Crystals that contain silver: calculated Young's modulus, transverse speed of sound and maximum zone-centre phonon frequency without LO shift

The table below lists the Young's modulus, transverse speed of sound and maximum zone-centre phonon frequency without LO shift of 16 crystals that contain silver, all calculated with EAM in LAMMPS 22 Jul 2025.

| crystal | Young's modulus (GPa) | transverse speed of sound (km/s) | max. phonon at Γ, no LO shift (cm⁻¹) |
|---|---|---|---|
| AlCu2Ag (R3m) | 86.44 | 2.1 | 269.07 |
| Co2CuAg (Cm) | 108.71 | 2.1 | 260.69 |
| Ag4Au (R-3m) | 86.17 | 1.6 | 163.67 |
| CoAg (P-3m1) | 127.18 | 2.2 | 278.65 |
| Ag2AuPd (Pmm2) | 104.86 | 1.7 | 189.89 |
| CoAg (P4/nmm) | 123.94 | 2.2 | 256.68 |
| CoCuAg2 (P4mm) | 109.73 | 2.0 | 238.15 |
| Co2NiAg (I4/mmm) | 114.04 | 2.1 | 259.45 |
| CuAg (Pmmn) | 78.19 | 1.7 | 201.75 |
| Co5CuAg2 (P3m1) | 120.63 | 2.2 | 304.99 |
| AgAu (P4/mmm) | 95.49 | 1.5 | 156.82 |
| Cu3AgPt2 (Amm2) | 125.64 | 1.8 | 231.62 |
| Ag6Au7 (R-3m) | 64.97 | 1.3 | 179.70 |
| AgAuPd2 (C2/m) | 108.23 | 1.7 | 187.50 |
| Al2Cu3Ag (P3m1) | 83.10 | 2.1 | 277.06 |
| Ag2Mo (Immm) | 91.91 | 1.8 | 169.92 |

On the whole, the maximum zone-centre phonon frequency without LO shift was higher where the transverse speed of sound was higher, although the tendency was not strict. Comparing CoAg (P4/nmm) with Al2Cu3Ag went against the tendency: the transverse speed of sound of CoAg (P4/nmm) was higher (2.2 km/s against 2.1 km/s), yet its maximum zone-centre phonon frequency without LO shift was lower (256.68 cm⁻¹ against 277.06 cm⁻¹). Among the crystals in the table, 5 contain gold. Their mean maximum zone-centre phonon frequency without LO shift came to 175.52 cm⁻¹, while the remaining crystals averaged 249.82 cm⁻¹. Co5CuAg2 gave the highest maximum zone-centre phonon frequency without LO shift of all the crystals listed (304.99 cm⁻¹), and AgAu gave the lowest maximum zone-centre phonon frequency without LO shift (156.82 cm⁻¹).